**Calculated lattice parameter a and band gap for crystals with the antifluorite structure**

The following data cover 15 crystals with the antifluorite structure. For each, the table gives the lattice parameter a and band gap, calculated with AM05 in VASP.

| crystal | a (Å) | band gap (eV) |
|---|---|---|
| Rb2Se | 8.0495 | 1.924 |
| K2Se | 7.6967 | 2.224 |
| Mg2Pb | 6.8756 | 0.000 |
| Na2Se | 6.8174 | 2.096 |
| Rb2O | 6.7748 | 1.538 |
| Mg2Sn | 6.7699 | 0.000 |
| K2O | 6.4038 | 1.935 |
| In2Pt | 6.3693 | 0.000 |
| Li2Se | 5.9914 | 2.945 |
| Cd2C | 5.7933 | 0.000 |
| Li2S | 5.6990 | 3.342 |
| Mg2C | 5.4278 | 0.641 |
| Cu2O | 5.0723 | 0.000 |
| Li2O | 4.6147 | 4.925 |
| Be2C | 4.3150 | 1.027 |

Consider Li2Se 2.945 eV, Na2Se 2.096 eV, K2Se 2.224 eV, Rb2Se 1.924 eV. One element moves down its group while the rest stay the same, yet the band gap goes up at some steps and down at others. No clear connection between the band gap and the lattice parameter a can be seen in these data. For the 3 crystals that contain lithium, the mean band gap comes to 3.737 eV. The remaining crystals give a mean of 0.949 eV. A similar band gap does not guarantee a similar lattice parameter a. For Rb2Se and K2O the band gap is 1.924 eV and 1.935 eV, while the lattice parameter a is 8.0495 Å and 6.4038 Å.